**Density, formation energy and mean nearest-neighbour distance for a set of crystals that contain aluminium**

For 8 crystals that contain aluminium, the following table gives the density, formation energy and mean nearest-neighbour distance as calculated with SevenNet-l3i5+D3(BJ) in SevenNet 0.13.0. The mean atomic mass is given by the formula and is not a calculated result.

```
crystal    structure  density (g/cm³)  formation energy (eV/atom)  mean nearest-neighbour distance (Å)  mean atomic mass (u)
MgAlGaS4         R3m              3.0                       -1.02                                2.343                 35.61
Al2CO          F-43m              3.0                       -1.15                                1.899                 20.49
Sc2AlBiO6      P-6m2              5.4                       -2.61                                2.041                 42.19
Al5GaN6           R3              3.8                       -1.39                                1.892                 24.06
Al2CS            R3m              2.7                       -0.51                                2.027                 24.51
AlGaAg2S4       Ama2              4.3                       -0.61                                2.302                 55.09
ScAlN2          P3m1              3.4                       -1.56                                1.933                 24.99
YAlO3           R-3c              5.3                       -3.40                                1.966                 32.78
```

The mean nearest-neighbour distance ranges from 1.892 Å for Al5GaN6 to 2.343 Å for MgAlGaS4. The table shows a general tendency for the mean nearest-neighbour distance to increase along with the mean atomic mass, although not in every case. An exception is Sc2AlBiO6: its mean atomic mass of 42.19 u is higher than that of MgAlGaS4 (35.61 u), while its mean nearest-neighbour distance of 2.041 Å is smaller than that of MgAlGaS4 (2.343 Å).